**Density and formation energy for crystals that contain boron, as calculated**

Calculations with rev-vdW-DF2 in VASP give the density and formation energy for the 9 crystals that contain boron in the table below. Note the difference in origin: the mean atomic mass follows from the formula, while the other values were calculated.

```
crystal	density (g/cm³)	formation energy (eV/atom)	mean atomic mass (u)
AlBP2 (Pmma)	2.151	0.120	24.93
ScB2N3 (P6_3/mcm)	2.269	-1.041	18.10
Al3B3SbN5 (Cm)	2.839	-0.563	25.43
B8SbN7 (Fmm2)	3.039	-0.411	19.14
InB3P2N2 (P3m1)	3.538	0.456	29.65
GaBAsN (P-6m2)	4.331	0.146	42.37
AlIn2B3As6 (P-6)	4.443	0.429	61.55
AlB2Sb3 (Fmm2)	4.556	0.809	68.98
AlB5Sb6 (Pm)	5.599	0.417	67.63
```

Of all the crystals in the table, AlB2Sb3 has the highest formation energy, 0.809 eV/atom, and ScB2N3 the lowest, -1.041 eV/atom. If we compare two crystals, the one with the higher mean atomic mass will in most cases also have the higher formation energy. AlB5Sb6 and InB3P2N2 go against the tendency. Although the mean atomic mass of AlB5Sb6 is higher (67.63 u versus 29.65 u), its formation energy is lower than that of InB3P2N2 (0.417 eV/atom versus 0.456 eV/atom). The mean formation energy is -0.283 eV/atom for the 5 crystals that contain nitrogen and 0.444 eV/atom for all the others.